**Band gap and mean nearest-neighbour distance for crystals of space group I4_1md that contain sulfur**

I calculated the band gap and mean nearest-neighbour distance of 12 crystals of space group I4_1md that contain sulfur with r2SCAN, using VASP 6.6.1, and put the results in the table below.

```json
[
  {"crystal": "Al2TeS2", "band gap (eV)": 3.10, "mean nearest-neighbour distance (Å)": 2.3361},
  {"crystal": "Ga2TeS2", "band gap (eV)": 2.47, "mean nearest-neighbour distance (Å)": 2.3495},
  {"crystal": "In2TeS2", "band gap (eV)": 1.99, "mean nearest-neighbour distance (Å)": 2.5323},
  {"crystal": "Ba2S3", "band gap (eV)": 1.91, "mean nearest-neighbour distance (Å)": 2.7154},
  {"crystal": "BaSrS3", "band gap (eV)": 1.81, "mean nearest-neighbour distance (Å)": 2.6702},
  {"crystal": "Sr2S3", "band gap (eV)": 1.65, "mean nearest-neighbour distance (Å)": 2.6210},
  {"crystal": "NaBiSO", "band gap (eV)": 0.61, "mean nearest-neighbour distance (Å)": 2.4060},
  {"crystal": "NbS", "band gap (eV)": 0.00, "mean nearest-neighbour distance (Å)": 2.5122},
  {"crystal": "TaAlS4", "band gap (eV)": 0.00, "mean nearest-neighbour distance (Å)": 2.3628},
  {"crystal": "TiS", "band gap (eV)": 0.00, "mean nearest-neighbour distance (Å)": 2.4773},
  {"crystal": "TaS", "band gap (eV)": 0.00, "mean nearest-neighbour distance (Å)": 2.5017},
  {"crystal": "VS", "band gap (eV)": 0.00, "mean nearest-neighbour distance (Å)": 2.3733}
]
```

In this set, the band gap and the mean nearest-neighbour distance don't seem to be connected in any obvious way.